The net spin moment per atom and volume per atom of 8 crystals that contain platinum were calculated with Quantum ESPRESSO at the AM05 level and are collected in the table.

| crystal | structure | net moment per atom (μB) | volume per atom (Å³) |
|---|---|---|---|
| FePt | R-3m | 1.6 | 13.468 |
| CoPt | CsCl type | 1.2 | 12.992 |
| FeNi2Pt | P-3m1 | 1.1 | 12.011 |
| FePt3 | Cu3Au type | 1.1 | 14.246 |
| MnPt3 | Cu3Au type | 1.0 | 14.405 |
| Ni3Pt | Cu3Au type | 0.5 | 11.539 |
| NiPt | R-3m | 0.5 | 12.918 |
| VPt3 | Cu3Au type | 0.3 | 14.371 |

We see no obvious link between volume per atom and net spin moment per atom in this set.